In the table that follows, 9 crystals that contain oxygen are listed together with their elastic constant C11 and volume per atom, as calculated with WC in SIESTA.

<table>
<tr><th>crystal</th><th>structure</th><th>C11 (GPa)</th><th>volume per atom (Å³)</th></tr>
<tr><td>AlBiO3</td><td>R-3c</td><td>296.9</td><td>10.84</td></tr>
<tr><td>Cu7AgO4</td><td>R-3m</td><td>175.7</td><td>12.96</td></tr>
<tr><td>CaFeO2</td><td>P4/mmm</td><td>296.0</td><td>11.46</td></tr>
<tr><td>ScAlO3</td><td>R-3</td><td>367.0</td><td>10.05</td></tr>
<tr><td>CaCdO2</td><td>P4/mmm</td><td>267.8</td><td>14.33</td></tr>
<tr><td>Pb2SO</td><td>R-3m</td><td>120.5</td><td>21.32</td></tr>
<tr><td>SrSb2O6</td><td>P-31m</td><td>214.4</td><td>14.84</td></tr>
<tr><td>ZnO</td><td>P4_2/mnm</td><td>151.8</td><td>12.35</td></tr>
<tr><td>Sr3ZrTi2O9</td><td>P-3m1</td><td>321.1</td><td>12.57</td></tr>
</table>

Of all entries, the elastic constant C11 of ScAlO3 is the highest, with 367.0 GPa. The elastic constant C11 of Pb2SO is the lowest, with 120.5 GPa. A tendency is seen for the volume per atom to decrease as the elastic constant C11 increases: crystals with a higher elastic constant C11 mostly show a smaller volume per atom. The tendency does not hold for CaCdO2 and ZnO. Here CaCdO2 has the higher elastic constant C11 (267.8 GPa, against 151.8 GPa for ZnO), but its volume per atom, 14.33 Å³, is larger than the 12.35 Å³ found for ZnO. Another deviation is observed for Sr3ZrTi2O9 and CaFeO2. Of the two, the higher elastic constant C11 belongs to Sr3ZrTi2O9, at 321.1 GPa against 296.0 GPa, whereas the volume per atom of Sr3ZrTi2O9 is larger, at 12.57 Å³ against 11.46 Å³.